### Table of ionisation energy, electron affinity and minimum direct gap for films that contain titanium

Here we look at 14 films that contain titanium. The table shows their ionisation energy, electron affinity and minimum direct gap. We calculated these values with PBE, using CP2K. Keep in mind how the structures were prepared. They were relaxed earlier with PBEsol.

```
crystal            crystal structure    film  ionisation energy (eV)  electron affinity (eV)  minimum direct gap (eV)
TiO2(010)                       Pbca   4.6 Å                     8.2                     4.8                      3.5
TiAg4S4(100)                   I-42m  11.8 Å                     5.7                     4.8                      0.9
TiSiO4(100)                     Cmmm   6.2 Å                     7.8                     4.6                      3.5
TiSiC2(10-10)                 P6_3mc  11.2 Å                     4.9                     4.4                      0.6
TiZnO3(11-20)                    R-3   7.6 Å                     7.0                     4.0                      3.0
Ti2GeO6(001)                      C2  11.9 Å                     7.0                     3.6                      3.4
ZrTiO4(100)                    I-4m2   3.9 Å                     7.2                     3.6                      3.9
TiSiN2O(010)                      Cc  11.6 Å                     5.2                     3.4                      1.8
HfTiO4(010)                   P2_1/m   5.8 Å                     7.5                     3.4                      4.2
BaTiNi2Sb2(11-20)                R3m   4.3 Å                     3.4                     3.1                      0.4
La2MgTiO6(010)                P2_1/c   8.4 Å                     5.8                     2.8                      3.1
Sc2TiSiO7(010)                    Cm   8.7 Å                     6.4                     2.5                      3.9
MgTiO3(0001)                     R-3   9.2 Å                     5.9                     2.2                      3.7
BaSrTiO4(100)                   I4mm   7.9 Å                     3.7                     1.3                      2.6
```

The ionisation energy and the minimum direct gap tend to move together. Where the ionisation energy is higher, the minimum direct gap is usually larger too. A few crystals may not follow this. Take TiO2(010) and ZrTiO4(100) as a counterexample. Their ionisation energy values are 8.2 eV and 7.2 eV. Their minimum direct gap values are 3.5 eV and 3.9 eV. So TiO2(010) has the higher ionisation energy, but its minimum direct gap is smaller.